Calculated Grüneisen parameter and electronic permittivity of crystals that contain aluminium

For 9 crystals that contain aluminium, we calculated the Grüneisen parameter and electronic permittivity with PBEsol, using Quantum ESPRESSO. The results are collected in the table below.

```
crystal         Grüneisen parameter at 300 K  electronic relative permittivity
Al2O3 (Cmc2_1)                         0.062                              2.59
AlHO2 (Pmn2_1)                         1.172                              3.26
Al2O3 (R-3c)                           1.333                              3.29
AlGaO3 (R3c)                           1.348                              3.83
AlH3 (R-3c)                            0.461                              5.09
AlBPN (R3m)                            0.717                              7.30
Al2AsP (R3m)                           0.541                              8.94
GaAlP2 (P3m1)                          0.533                              9.46
AlInP2 (P-4m2)                         0.534                              9.58
```

Among these crystals, AlGaO3 has the largest Grüneisen parameter, 1.348, and Al2O3 (Cmc2_1) the smallest, 0.062. For these crystals, knowing the electronic permittivity says little about the Grüneisen parameter. Averaged over the 4 crystals that contain oxygen, the Grüneisen parameter is 0.979. For the remaining crystals, the average is 0.557.